Using SevenNet at the SevenNet-0 level, the surface energy and mean nearest-neighbour distance were computed for 11 films that contain cadmium, and the table below reports them.

| crystal | crystal structure | film | surface energy (J/m²) | mean nearest-neighbour distance (Å) |
|---|---|---|---|---|
| MgCd2Te3(11-20) | P3m1 | 9.3 Å | 0.21 | 2.790 |
| Zn3CdO4(010) | Cm | 8.3 Å | 0.72 | 1.976 |
| Tl2CdSnTe4(100) | I-42m | 13.0 Å | 0.06 | 3.015 |
| CdSnO3(001) | Pnma | 11.1 Å | 1.05 | 2.122 |
| MgCd3(111) | Cu3Au type | 10.3 Å | 0.41 | 3.129 |
| Mg2ZnCdS4(11-20) | R-3m | 7.4 Å | 0.54 | 2.422 |
| CdO(001) | rock salt | 9.4 Å | 0.52 | 2.381 |
| ZnCdTe2(11-20) | P3m1 | 6.6 Å | 0.16 | 2.681 |
| Cd4HgO5(001) | I4/m | 9.4 Å | 0.47 | 2.315 |
| ZnCdO2(11-20) | P3m1 | 13.5 Å | 0.54 | 2.023 |
| MgCdTeS(11-20) | P3m1 | 4.3 Å | 0.20 | 2.503 |

As a broad tendency, the crystals with a higher surface energy are the ones with a smaller mean nearest-neighbour distance, though not in every case. The comparison between MgCd3(111) and ZnCdTe2(11-20) departs from this pattern, since MgCd3(111) has the higher surface energy, 0.41 J/m² against 0.16 J/m², while its mean nearest-neighbour distance is larger, 3.129 Å against 2.681 Å. The tendency is broken by Mg2ZnCdS4(11-20) and Cd4HgO5(001) as well, since Mg2ZnCdS4(11-20) has the higher surface energy (0.54 J/m² against 0.47 J/m²) while its mean nearest-neighbour distance, 2.422 Å, is larger than the 2.315 Å of Cd4HgO5(001).